# Results for films with (110) faces: density of states near the Fermi level and net spin moment per atom

Below are 12 films with (110) faces with their density of states near the Fermi level and net spin moment per atom. All values come from PBE calculations run in VASP.

| crystal | crystal structure | film | DOS within 0.2 eV of the Fermi level (states/eV per atom) | net moment per atom (μB) |
|---|---|---|---|---|
| Mn2In4Te3Se3(110) | – | 9 Å, Mn at the surface | 0.4 | 0.8 |
| MnGa(110) | P4/mmm | 13.4 Å | 0.6 | 1.4 |
| MnAl2Cu(110) | P4/mmm | 8.0 Å | 0.6 | 0.7 |
| Fe3Ni5Cu2(110) | – | 9 Å, Cu at the surface | 0.9 | 1.2 |
| Cr3Se4(110) | C2/m | 3.5 Å | 0.5 | 1.4 |
| Fe3Si(110) | Fm-3m | 4.0 Å | 1.1 | 1.7 |
| BeFeNi2(110) | P4/mmm | 5.4 Å | 0.7 | 0.9 |
| Co2Pd(110) | I4/mmm | 5.6 Å | 1.1 | 1.4 |
| Fe3Co2Ni(110) | P4/mmm | 6.1 Å | 0.8 | 2.1 |
| MnInNi2(110) | Heusler | 8.6 Å | 0.7 | 1.1 |
| MnGaCo2(110) | Heusler | 8.1 Å | 0.9 | 1.2 |
| BeCo(110) | CsCl type | 9.2 Å | 1.1 | 0.2 |

At the two ends of the net spin moment per atom range are Fe3Co2Ni(110), with 2.1 μB, and BeCo(110), with 0.2 μB. We see no clear link between the density of states near the Fermi level and the net spin moment per atom among these crystals.